The table lists defect formation energy, outward shift of the neighbours, gap between filled and empty levels and maximum shift of a host atom for 9 point defects in crystals that contain tellurium. All values were calculated with PBE in VASP 6.6.1.

```
crystal,crystal structure,defect,defect formation energy (eV),mean outward shift of neighbours (Å),gap between filled and empty levels (eV),max. shift of a host atom (Å)
RbFeTe2,C2/c,"Te vacancy, cell of 31 atoms",1.527,0.48,0.3,0.49
ZnTe,I-4m2,"Te-on-Zn antisite, −1.2% biaxial strain in the (001) plane, cell of 32 atoms",3.582,0.30,0.8,0.43
MgCdTe2,R3m,"Te-on-Mg antisite, cell of 28 atoms",2.981,0.23,0.8,0.37
Mg3Cd3Te2SeS3,P31m,"Te-on-S antisite, cell of 36 atoms",0.610,0.23,1.1,0.31
BiSb3Te3Se3,–,"Se-on-Te antisite (site 3 of 3), sheet, cell of 20 atoms",-0.162,-0.03,0.5,0.05
Te,P3_121,"Te vacancy, cell of 26 atoms",0.743,-0.07,0.0,0.20
LiSbTe2,R-3m,"Li-on-Sb antisite, −1% biaxial strain in the (0001) plane, cell of 28 atoms",-0.748,-0.08,0.0,0.26
GeSb4Te7,P-3m1,"Te vacancy (site 3 of 4), cell of 35 atoms",1.374,-0.10,0.2,0.13
Zn4Te2SeS,P3m1,"Te vacancy (site 1 of 2), cell of 31 atoms",2.719,-0.11,0.7,1.12
```

Of the crystals in the table, the Te-on-Zn antisite in ZnTe has the highest defect formation energy, at 3.582 eV. The lowest defect formation energy belongs to the Li-on-Sb antisite in LiSbTe2, at -0.748 eV. A higher defect formation energy mostly goes with a larger maximum shift of a host atom. This is a tendency, not a strict rule. One exception is the Te-on-Zn antisite in ZnTe. Its defect formation energy of 3.582 eV exceeds the 2.719 eV of the Te vacancy in Zn4Te2SeS. Its maximum shift of a host atom, 0.43 Å, is nevertheless smaller than the 1.12 Å of the Te vacancy in Zn4Te2SeS. Defect energies are given for neutral defects. The reference for exchanged atoms is the pure elements.